## A survey of density of states near the Fermi level and work function in films that contain palladium

For 8 films that contain palladium we collect here the density of states near the Fermi level and work function, obtained from calculations with PW91 in Quantum ESPRESSO. The crystal structures had been relaxed beforehand with PBE.

<table>
<tr><th>crystal</th><th>crystal structure</th><th>film</th><th>DOS within 0.2 eV of the Fermi level (states/eV per atom)</th><th>work function (eV)</th></tr>
<tr><td>PdSe2(100)</td><td>Pa-3</td><td>12.4 Å</td><td>0.453</td><td>4.982</td></tr>
<tr><td>PdBi(10-10)</td><td>NiAs type</td><td>11.2 Å</td><td>0.691</td><td>4.270</td></tr>
<tr><td>Pd3SiSn2(100)</td><td>–</td><td>9 Å, Si at the surface</td><td>0.458</td><td>4.721</td></tr>
<tr><td>PdSn(100)</td><td>–</td><td>9 Å, Sn at the surface</td><td>0.418</td><td>4.324</td></tr>
<tr><td>Cu2Pd(001)</td><td>–</td><td>11 Å, Pd at the surface</td><td>0.518</td><td>5.187</td></tr>
<tr><td>Pd3GeSn2(100)</td><td>–</td><td>9 Å, Ge at the surface</td><td>0.418</td><td>4.547</td></tr>
<tr><td>Pd3Sn2Bi(100)</td><td>–</td><td>9 Å, Bi at the surface</td><td>0.544</td><td>4.201</td></tr>
<tr><td>PdPtTe2(11-20)</td><td>R3m</td><td>8.0 Å</td><td>0.621</td><td>4.843</td></tr>
</table>

No clear connection between the work function and the density of states near the Fermi level emerges from these data. Averaged over the 4 crystals that contain tin, the work function is 4.448 eV, compared with 4.821 eV for the remaining ones.